We computed formation energy and volume per atom with PBEsol in GPAW 26.7.0 for 16 crystals that contain nickel, and the table gives the results. The mean atomic mass simply comes from the formula and is not an output of the calculations.

| crystal | structure | mean atomic mass (u) | formation energy (eV/atom) | volume per atom (Å³) |
|---|---|---|---|---|
| Ni2Pt4Ge3 | Amm2 | 124 | -0.34 | 14.284 |
| NiAuSn2 | P3m1 | 123 | -0.28 | 19.313 |
| NiAuPdSb | P3m1 | 121 | 0.08 | 18.448 |
| Ni2AgAuPd2Sn2 | P3m1 | 109 | -0.02 | 17.825 |
| Ni3Sn2Sb2 | Cm | 94 | -0.26 | 17.699 |
| NiMo2 | fluorite | 84 | 0.70 | 15.317 |
| CdNi4Ge | P-6m2 | 70 | -0.06 | 12.299 |
| NiGe2 | CdI2 type | 68 | -0.09 | 14.736 |
| MnNi6Sn | P4/mmm | 66 | -0.14 | 11.608 |
| Al8NiAgIr2 | C222 | 64 | -0.41 | 15.520 |
| Fe6NiGe | P4/mmm | 58 | -0.04 | 11.333 |
| FeCoNi | C2/m | 58 | 0.00 | 10.761 |
| CoNi3Si2Ge2 | Pm | 55 | -0.48 | 12.395 |
| AlFeCoNi | I4/mmm | 50 | -0.32 | 11.339 |
| CoNiMoSi3 | R3m | 50 | -0.34 | 13.411 |
| VNi2Si | Heusler | 49 | -0.41 | 11.278 |

- The volume per atom runs from 10.761 Å³ for FeCoNi up to 19.313 Å³ for NiAuSn2.
- As a rule, crystals with a higher mean atomic mass here also have a larger volume per atom, though not every pair follows it.
- The tendency does not hold for Ni2Pt4Ge3 compared with Ni3Sn2Sb2. Although the mean atomic mass of Ni2Pt4Ge3 is higher, at 124 u against 94 u, its volume per atom of 14.284 Å³ is smaller than the 17.699 Å³ of Ni3Sn2Sb2.

Calculations of this kind don't tell us whether all of these crystals can be made. Some of them exist only on paper.